## A comparison of band gap and maximum atomic spin moment in crystals that contain fluorine

Listed below are the band gap and maximum atomic spin moment of 8 crystals that contain fluorine, as obtained from calculations at the mBJ level with VASP 6.6.1. All structures were first relaxed using PBE, and the present calculations were performed on these relaxed structures. Unlike the other columns, the mean atomic mass is not a result of the calculations but is obtained from the formula of each crystal.

```json
[
  {"crystal": "LiInNi2F8 (I422)", "mean atomic mass (u)": 33, "band gap (eV)": 5.47, "max. spin moment of an atom (μB)": 1.88},
  {"crystal": "CoNiF4 (Cmmm)", "mean atomic mass (u)": 32, "band gap (eV)": 5.65, "max. spin moment of an atom (μB)": 2.85},
  {"crystal": "NiF2 (rutile)", "mean atomic mass (u)": 32, "band gap (eV)": 6.35, "max. spin moment of an atom (μB)": 1.87},
  {"crystal": "FeF2 (rutile)", "mean atomic mass (u)": 31, "band gap (eV)": 3.23, "max. spin moment of an atom (μB)": 3.78},
  {"crystal": "KNiF3 (cubic perovskite)", "mean atomic mass (u)": 31, "band gap (eV)": 6.39, "max. spin moment of an atom (μB)": 1.85},
  {"crystal": "VF2 (rutile)", "mean atomic mass (u)": 30, "band gap (eV)": 3.71, "max. spin moment of an atom (μB)": 2.76},
  {"crystal": "CaLiVF6 (P-31c)", "mean atomic mass (u)": 24, "band gap (eV)": 4.22, "max. spin moment of an atom (μB)": 1.78},
  {"crystal": "LiFeF4 (I4_1/amd)", "mean atomic mass (u)": 23, "band gap (eV)": 3.08, "max. spin moment of an atom (μB)": 4.29}
]
```

Crystals with a larger maximum atomic spin moment tend to have a smaller band gap, although the trend is not without exceptions. One departure from the trend concerns CoNiF4 and CaLiVF6. With 2.85 μB against 1.78 μB, CoNiF4 has the larger maximum atomic spin moment, but its band gap (5.65 eV) is larger than that of CaLiVF6 (4.22 eV). Averaged over the 4 crystals that contain nickel, the maximum atomic spin moment is 2.11 μB. The remaining crystals average 3.15 μB.